This table covers 15 films with (110) faces. The columns give band gap, electron affinity and ionisation energy, calculated with r2SCAN using GPAW. The geometries used here were relaxed with PBE first.

| crystal | crystal structure | film | band gap (eV) | electron affinity (eV) | ionisation energy (eV) |
|---|---|---|---|---|---|
| NaCl(110) | rock salt | 4.0 Å | 5.3 | 1.6 | 6.89 |
| KBH4(110) | F-43m | 9.4 Å | 6.1 | 0.7 | 6.82 |
| BeS(110) | zinc blende | 12.1 Å | 3.2 | 3.6 | 6.79 |
| SiSe2(110) | I-42d | 12.1 Å | 2.3 | 4.2 | 6.47 |
| AgGaS2(110) | I-42d | 10.2 Å | 1.9 | 4.2 | 6.19 |
| AlAs(110) | zinc blende | 4.1 Å | 2.3 | 3.6 | 5.92 |
| LiSi2N3(110) | – | 9 Å, Li at the surface | 4.2 | 1.6 | 5.74 |
| InP(110) | zinc blende | 6.3 Å | 0.9 | 4.5 | 5.43 |
| CsI(110) | rock salt | 16.7 Å | 4.1 | 1.3 | 5.38 |
| GaAs(110) | zinc blende | 8.2 Å | 1.4 | 3.9 | 5.26 |
| GaCuTe2(110) | I-42d | 8.6 Å | 1.1 | 3.9 | 4.95 |
| Si(110) | Ia-3 | 7.1 Å, H-capped | 1.3 | 3.5 | 4.83 |
| SiGe(110) | zinc blende | 9.9 Å, H-capped | 1.3 | 3.3 | 4.70 |
| SiGeSn2(110) | C2/m | 18.3 Å, H-capped | 0.5 | 4.2 | 4.67 |
| LiCdAs(110) | half-Heusler | 8.9 Å | 0.9 | 3.6 | 4.43 |

Sorting by the ionisation energy roughly sorts the crystals by the band gap as well, in the same direction. One exception involves AgGaS2(110) and CsI(110). Of the two, AgGaS2(110) has the higher ionisation energy, 6.19 eV to 5.38 eV. Its band gap, at 1.9 eV, is smaller than the 4.1 eV of CsI(110).

SiSe2(110) likewise runs against the tendency when compared with LiSi2N3(110). The ionisation energy of SiSe2(110) is 6.47 eV, which is higher than the 5.74 eV of LiSi2N3(110). Its band gap, however, is 2.3 eV and thus smaller than 4.2 eV. With an ionisation energy of 6.82 eV, KBH4(110) nearly matches BeS(110) at 6.79 eV. The band gap is 6.1 eV for KBH4(110) but 3.2 eV for BeS(110). Of all entries, KBH4(110) has the largest band gap (6.1 eV). SiGeSn2(110) has the smallest (0.5 eV).